## Calculated surface energy and mean nearest-neighbour distance for films with (11-20) faces

I calculated the surface energy and mean nearest-neighbour distance of 11 films with (11-20) faces with MACE-MPA-0, using MACE, and collected the results in the following table.

| crystal | crystal structure | film | surface energy (J/m²) | mean nearest-neighbour distance (Å) |
|---|---|---|---|---|
| AlBiO3(11-20) | R3c | 10.7 Å | 0.765 | 1.917 |
| Si2GeC(11-20) | P3m1 | 6.8 Å | 0.715 | 2.013 |
| In2CO(11-20) | R3m | 3.7 Å | 0.772 | 2.091 |
| Ag2O(11-20) | CdI2 type | 7.7 Å | 0.790 | 2.287 |
| Fe5Ni(11-20) | R-3m | 3.9 Å | 1.215 | 2.348 |
| Al2AsP(11-20) | P3m1 | 6.0 Å | 0.658 | 2.359 |
| MgZnSe2(11-20) | R3m | 4.1 Å | 0.302 | 2.428 |
| ZnAlAsSe(11-20) | R3m | 8.0 Å | 0.487 | 2.430 |
| FePd(11-20) | WC type | 4.1 Å | 1.644 | 2.507 |
| Al2BiAs(11-20) | R3m | 8.4 Å | 0.378 | 2.546 |
| IrRu(11-20) | WC type | 8.1 Å | 3.123 | 2.627 |

Of all the crystals in the table, IrRu(11-20) had the highest surface energy (3.123 J/m²), and MgZnSe2(11-20) had the lowest surface energy (0.302 J/m²). I looked for a link between mean nearest-neighbour distance and surface energy but found none that was clear in these data.